We report the lattice parameter c and volume per atom of 7 crystals with the hcp structure. Every value results from a calculation with WC in SIESTA 5.4.2.

| crystal | c (Å) | volume per atom (Å³) |
|---|---|---|
| Fe | 3.8545 | 9.9 |
| Co | 3.9826 | 10.4 |
| Ru | 4.2653 | 13.5 |
| Al | 4.6723 | 16.3 |
| Li | 5.0142 | 20.3 |
| Sc | 5.0909 | 23.6 |
| Mg | 5.1473 | 22.5 |

Of all entries, Sc shows the largest volume per atom, at 23.6 Å³, while Fe shows the smallest volume per atom, at 9.9 Å³. A larger volume per atom mostly goes with a larger lattice parameter c in this set. The trend does not hold for Sc and Mg. Although the volume per atom of Sc is larger (23.6 Å³ against 22.5 Å³), its lattice parameter c is smaller (5.0909 Å against 5.1473 Å).